Refractive index and band gap across crystals that contain silicon

Quantum ESPRESSO calculations at the LDA level gave the refractive index and band gap of the 11 crystals that contain silicon listed here. All calculations use structures relaxed earlier with PBEsol.

| crystal | structure | long-wavelength refractive index | band gap (eV) |
|---|---|---|---|
| SiC | zinc blende | 2.6 | 1.3 |
| Si5GeN8 | F-43m | 2.3 | 3.4 |
| Si3N4 | Fd-3m | 2.3 | 3.3 |
| Si3N4 | I-43d | 2.2 | 3.9 |
| Si3N4 | P6_3/m | 2.1 | 4.1 |
| SiGeO4 | Cmmm | 2.0 | 3.0 |
| Si2N2O | Cmc2_1 | 1.8 | 4.9 |
| SiO2 | P3_221 | 1.6 | 5.6 |
| SiO2 | P3_121 | 1.6 | 5.6 |
| Cs2SiF6 | Fm-3m | 1.4 | 7.0 |
| Rb2SiF6 | Fm-3m | 1.4 | 7.0 |

The refractive index tends to be lower where the band gap is larger. Si5GeN8 runs against this: its band gap is larger than that of SiGeO4 (3.4 eV against 3.0 eV), but its refractive index is higher (2.3 against 2.0). The refractive index averages 2.1 over the 5 crystals that contain nitrogen and 1.8 over all others.

The band gaps here come from LDA, which usually underestimates them relative to measurement.